Calculated formation energy, band gap and elastic constant C12 for crystals that contain magnesium

I ran PBEsol calculations in GPAW on 20 crystals that contain magnesium to get their formation energy, band gap and elastic constant C12. The table gives the results.

| crystal | formation energy (eV/atom) | band gap (eV) | C12 (GPa) |
|---|---|---|---|
| MgScSe2I (I-4m2) | -1.2342 | 1.7 | 29.30 |
| Cs2Mg2I3Br3 (P-6m2) | -1.6453 | 3.5 | 7.80 |
| MgZn2Se3 (I-4m2) | -0.8379 | 1.6 | 29.45 |
| Mg2Hg2SeS3 (P3m1) | -0.7945 | 0.2 | 49.39 |
| MgAu3 (Cu3Au type) | -0.4093 | 0.0 | 130.26 |
| CsMg4P3 (P4/mmm) | -0.6640 | 1.3 | 16.18 |
| Mg3Te2Se (P3m1) | -0.9307 | 1.8 | 30.46 |
| CaMg2BiAs (P3m1) | -0.7247 | 0.6 | 31.67 |
| MgZnSn (half-Heusler) | -0.1240 | 0.0 | 41.61 |
| MgAl2Se4 (spinel) | -0.9553 | 1.7 | 58.56 |
| MgSc (CsCl type) | -0.0327 | 0.0 | 44.41 |
| Mg2CdAg (Heusler) | -0.1781 | 0.0 | 58.53 |
| Mg3ZnSe4 (P-43m) | -1.0652 | 2.1 | 45.00 |
| Mg3Sn (Cu3Au type) | -0.1636 | 0.0 | 27.72 |
| MgAl2Se4 (I-42m) | -0.9307 | 2.0 | 46.12 |
| Mg3Ag2Se4 (P-43m) | -0.7633 | 0.7 | 43.72 |
| MgGeN2 (P3m1) | -0.4520 | 0.2 | 99.97 |
| BaMgC2O6 (R-3m) | -2.2223 | 4.1 | 65.30 |
| Mg2ScCuS4 (I-42m) | -1.2829 | 2.0 | 58.76 |
| MgHgSn2As4 (I-4) | -0.1379 | 0.0 | 44.58 |

The band gap and the elastic constant C12 appear unrelated here.

With PBEsol, the calculated band gaps usually come out smaller than the measured values. I cannot tell from these calculations whether every one of these crystals can be made. Some are known only on paper.